### Band gaps for a set of crystals of space group C2

For 10 crystals of space group C2, we calculated the band gaps with LDA as implemented in GPAW 26.7.0. The geometries come from an earlier relaxation with r2SCAN. The calculations do not provide the mean atomic mass. It is obtained from the formula of each crystal.

| crystal | band gap (eV) | mean atomic mass (u) |
|---|---|---|
| Ta3Nb2VAs3P3 | 0.0 | 91.44 |
| Cu2Ag4AsPSe8 | 0.0 | 81.01 |
| ZrHfTi2Nb2N6 | 0.0 | 52.94 |
| Cu4PdSn | 0.0 | 79.89 |
| Cd2Sn2As3P | 0.0 | 89.75 |
| Si3Ge5Sn2 | 0.4 | 68.48 |
| Ga3InCd2S8 | 0.9 | 57.52 |
| CdGe2SnO7 | 1.9 | 44.40 |
| HfSi3Ge2N8 | 2.0 | 37.15 |
| Ga3AsP2O12 | 3.8 | 29.89 |

Crystals with a higher mean atomic mass tend to have a smaller band gap. A departure from this pattern appears for Si3Ge5Sn2 and ZrHfTi2Nb2N6. The mean atomic mass is higher for Si3Ge5Sn2 (68.48 u) than for ZrHfTi2Nb2N6 (52.94 u), yet the band gap is larger for Si3Ge5Sn2 (0.4 eV) than for ZrHfTi2Nb2N6 (0.0 eV).

Calculations such as these cannot show whether every crystal in the set can be made. Some are known only on paper.